The mean nearest-neighbour distance and density of crystals that contain vanadium

Calculations with r2SCAN+rVV10 in VASP 6.6.1 have given us the mean nearest-neighbour distance and density of 8 crystals that contain vanadium, which are set out in the table below. Unlike the other columns, the mean atomic mass was not calculated but taken from the formula of each crystal.

| crystal | mean nearest-neighbour distance (Å) | density (g/cm³) | mean atomic mass (u) |
|---|---|---|---|
| VN (NiAs type) | 2.0609 | 6.273 | 32.5 |
| VPtS4 (P-3m1) | 2.3834 | 5.610 | 62.4 |
| V2FeMo (Heusler) | 2.5528 | 8.223 | 63.4 |
| VWSi4 (P4/mmm) | 2.5370 | 7.430 | 57.9 |
| VSe2 (P6_3/mmc) | 2.4943 | 5.588 | 69.6 |
| VFeO3 (R3c) | 1.9447 | 5.168 | 31.0 |
| TiVSi4 (F222) | 2.4836 | 4.441 | 35.2 |
| VMoP2Cl2 (P-6m2) | 2.4563 | 4.506 | 46.6 |

As the mean atomic mass becomes higher, the mean nearest-neighbour distance generally becomes larger as well, though a few crystals may depart from this pattern. The comparison between VPtS4 and TiVSi4 runs the other way. Although the mean atomic mass of VPtS4 is higher, at 62.4 u against 35.2 u, its mean nearest-neighbour distance is smaller, at 2.3834 Å against 2.4836 Å. The largest mean nearest-neighbour distance in the table belongs to V2FeMo (2.5528 Å), and the smallest to VFeO3 (1.9447 Å).